The values in the table below are the shear modulus, transverse speed of sound and mean nearest-neighbour distance of 10 crystals of space group Im-3m, calculated with EAM using LAMMPS.

```json
[
  {"crystal": "TaW7", "shear modulus (GPa)": 144.05, "transverse speed of sound (km/s)": 2.755, "mean nearest-neighbour distance (Å)": 2.75},
  {"crystal": "FeMo7", "shear modulus (GPa)": 116.15, "transverse speed of sound (km/s)": 3.419, "mean nearest-neighbour distance (Å)": 2.70},
  {"crystal": "AgMo7", "shear modulus (GPa)": 108.25, "transverse speed of sound (km/s)": 3.266, "mean nearest-neighbour distance (Å)": 2.75},
  {"crystal": "Ta3Mo5", "shear modulus (GPa)": 97.55, "transverse speed of sound (km/s)": 2.745, "mean nearest-neighbour distance (Å)": 2.77},
  {"crystal": "Ta7Ag", "shear modulus (GPa)": 63.35, "transverse speed of sound (km/s)": 2.006, "mean nearest-neighbour distance (Å)": 2.87},
  {"crystal": "Fe4Co3Ni", "shear modulus (GPa)": 61.40, "transverse speed of sound (km/s)": 2.712, "mean nearest-neighbour distance (Å)": 2.46},
  {"crystal": "Al12CuPt3", "shear modulus (GPa)": 47.85, "transverse speed of sound (km/s)": 2.693, "mean nearest-neighbour distance (Å)": 2.77},
  {"crystal": "Al12Cu3Pt", "shear modulus (GPa)": 42.02, "transverse speed of sound (km/s)": 2.972, "mean nearest-neighbour distance (Å)": 2.78},
  {"crystal": "Al12Ag3Au", "shear modulus (GPa)": 26.20, "transverse speed of sound (km/s)": 2.237, "mean nearest-neighbour distance (Å)": 2.86},
  {"crystal": "Al12AgAu3", "shear modulus (GPa)": 24.37, "transverse speed of sound (km/s)": 1.964, "mean nearest-neighbour distance (Å)": 2.86}
]
```

The mean nearest-neighbour distance ranges from 2.46 Å for Fe4Co3Ni up to 2.87 Å for Ta7Ag. The mean nearest-neighbour distance and the transverse speed of sound broadly run against each other here, so that a larger mean nearest-neighbour distance usually comes with a lower transverse speed of sound. An example that does not follow the pattern is Al12Cu3Pt, whose mean nearest-neighbour distance of 2.78 Å exceeds the 2.46 Å of Fe4Co3Ni, while the transverse speed of sound of Al12Cu3Pt (2.972 km/s) is higher than that of Fe4Co3Ni (2.712 km/s).